**Computed formation energy, lattice parameter a and maximum atomic spin moment of crystals of space group P-4m2 that contain arsenic**

The table lists 8 crystals of space group P-4m2 that contain arsenic together with their formation energy, lattice parameter a and maximum atomic spin moment, calculated with PBE in VASP 6.6.1.

```
crystal	formation energy (eV/atom)	a (Å)	max. spin moment of an atom (μB)
Zr4Co3As6P2	-0.78	3.81	0.76
Zr4Ni3As8	-0.77	3.83	0.00
Lu2Hf2Ni3As8	-0.76	3.88	0.00
Li2TiCoAs2	-0.66	3.82	0.87
Na2MnZnAs2	-0.41	4.16	3.75
Nb4FeNi2As8	-0.30	3.79	1.18
TiAl2GaSb2As2	-0.21	4.26	0.79
Mn2CuAuAs2	0.02	3.61	3.45
```

The maximum atomic spin moment and the formation energy tend to rise together across the table. The tendency does not hold for Na2MnZnAs2 and TiAl2GaSb2As2. With a maximum atomic spin moment of 3.75 μB, Na2MnZnAs2 exceeds TiAl2GaSb2As2 (0.79 μB), but the formation energy of Na2MnZnAs2, -0.41 eV/atom, is lower than that of TiAl2GaSb2As2, -0.21 eV/atom. Of the crystals listed, 3 contain nickel. Their mean maximum atomic spin moment is 0.39 μB, while that of the others is 1.92 μB.